## Crystals of two elements: volume per atom, product of resistivity and mean free path, formation energy and basal-plane phonon-limited resistivity at 300 K

Each row is one of 13 crystals of two elements. The columns hold volume per atom, product of resistivity and mean free path, formation energy and basal-plane phonon-limited resistivity at 300 K. The values come from PBEsol calculations run in the unnamed plane-wave code.

```
crystal,structure,volume per atom (Å³),resistivity × mean free path (×10⁻¹⁶ Ω m²),formation energy (eV/atom),basal-plane phonon-limited resistivity at 300 K (μΩ cm)
In2Pt,I4/mcm,20.1,11.176,-0.413,10.26
Al2Ir,P4/mmm,16.8,11.653,-0.629,7.98
Nb2W3,R-3m,16.3,8.276,-0.067,4.81
Ga3Pt2,P-3m1,16.3,16.772,-0.609,12.99
AlAg,R-3m,16.2,8.467,-0.075,6.67
Ta3Cu2,I4/mmm,15.3,10.651,0.035,17.05
Zr3C2,P-3m1,15.3,17.433,-0.802,23.46
Mo2P3,P-6m2,15.2,27.365,-0.641,19.83
MoSi2,I4/mmm,13.3,51.223,-0.605,16.27
InCu5,R32,12.9,8.546,0.029,4.55
Ta3C2,R-3m,12.5,13.251,-0.689,17.59
Ti3C2,R-3m,11.8,16.935,-0.809,14.46
WC,WC type,10.3,24.801,-0.249,11.08
```

The product of resistivity and mean free path ranges from 8.276 ×10⁻¹⁶ Ω m² for Nb2W3 to 51.223 ×10⁻¹⁶ Ω m² for MoSi2. A higher basal-plane phonon-limited resistivity at 300 K tends to go with a larger product of resistivity and mean free path. Compare Ta3Cu2 with WC. The basal-plane phonon-limited resistivity at 300 K of Ta3Cu2, 17.05 μΩ cm, is higher than the 11.08 μΩ cm of WC. The product of resistivity and mean free path of Ta3Cu2, 10.651 ×10⁻¹⁶ Ω m², is smaller than the 24.801 ×10⁻¹⁶ Ω m² of WC. This goes against the tendency.